Computed lattice parameter b, Fermi velocity and formation energy for crystals of space group Pmmm that contain iridium

All values below are calculated results, not measurements: lattice parameter b, Fermi velocity and formation energy of 8 crystals of space group Pmmm that contain iridium, obtained with LDA using GPAW. Not all of these crystals are necessarily makeable. The calculations don't address that, and some exist only on paper.

| crystal | b (Å) | mean Fermi velocity (×10⁵ m/s) | formation energy (eV/atom) |
|---|---|---|---|
| CoNiIrMo | 3.602 | 2.45 | -0.120 |
| CoNiIrW | 3.609 | 2.64 | -0.150 |
| TiCoNiIr | 3.634 | 2.92 | -0.537 |
| NbCoNiIr | 3.650 | 2.63 | -0.402 |
| TaCoNiIr | 3.650 | 2.54 | -0.463 |
| CoIrRuW | 3.707 | 4.90 | -0.182 |
| NbCoIrRu | 3.737 | 4.16 | -0.355 |
| TaCoIrRu | 3.743 | 4.01 | -0.407 |

The lattice parameter b of TaCoIrRu is the largest in the set (3.743 Å), and that of CoNiIrMo is the smallest (3.602 Å). In most cases, the crystal with the higher Fermi velocity also has the larger lattice parameter b. Compare CoNiIrW with TaCoNiIr: Fermi velocity 2.64 ×10⁵ m/s against 2.54 ×10⁵ m/s, so CoNiIrW has the higher Fermi velocity. Its lattice parameter b, 3.609 Å, is still smaller than the 3.650 Å of TaCoNiIr.